# Computed density of states near the Fermi level and work function of films with (111) faces

All values in this table were calculated with PBEsol, using Quantum ESPRESSO. It covers the density of states near the Fermi level and work function of 12 films with (111) faces. The crystal structures had been relaxed with PBE beforehand.

| crystal | crystal structure | film | DOS within 0.2 eV of the Fermi level (states/eV per atom) | work function (eV) |
|---|---|---|---|---|
| NiSi2(111) | fluorite | 15.7 Å | 0.33 | 4.65 |
| Al2Pd(111) | antifluorite | 17.2 Å | 0.39 | 4.15 |
| Ti2H3F(111) | – | 10 Å, F at the surface | 0.69 | 4.10 |
| TiH2(111) | – | 10 Å, H at the surface | 0.74 | 4.25 |
| FeNi3(111) | – | 8 Å, Ni at the surface | 0.86 | 5.15 |
| PdSe2(111) | Pa-3 | 3.6 Å | 1.00 | 5.18 |
| Co(111) | fcc | 18.3 Å | 1.08 | 5.14 |
| NbRu3(111) | Cu3Au type | 6.7 Å | 1.33 | 4.82 |
| Rh(111) | fcc | 6.6 Å | 1.74 | 5.20 |
| Ni(111) | – | 12 Å, Ni at the surface | 1.82 | 5.19 |
| Ti(111) | fcc | 9.5 Å | 2.02 | 4.59 |
| Pd(111) | fcc | 9.1 Å | 2.35 | 5.43 |

As a rule, where the work function was larger, the density of states near the Fermi level was higher too. PdSe2(111) and Ti(111) went against this trend. PdSe2(111) had the larger work function of the two (5.18 eV against 4.59 eV), yet its density of states near the Fermi level was lower: 1.00 states/eV per atom against 2.02 states/eV per atom. The density of states near the Fermi level was highest for Pd(111) (2.35 states/eV per atom) and lowest for NiSi2(111) (0.33 states/eV per atom).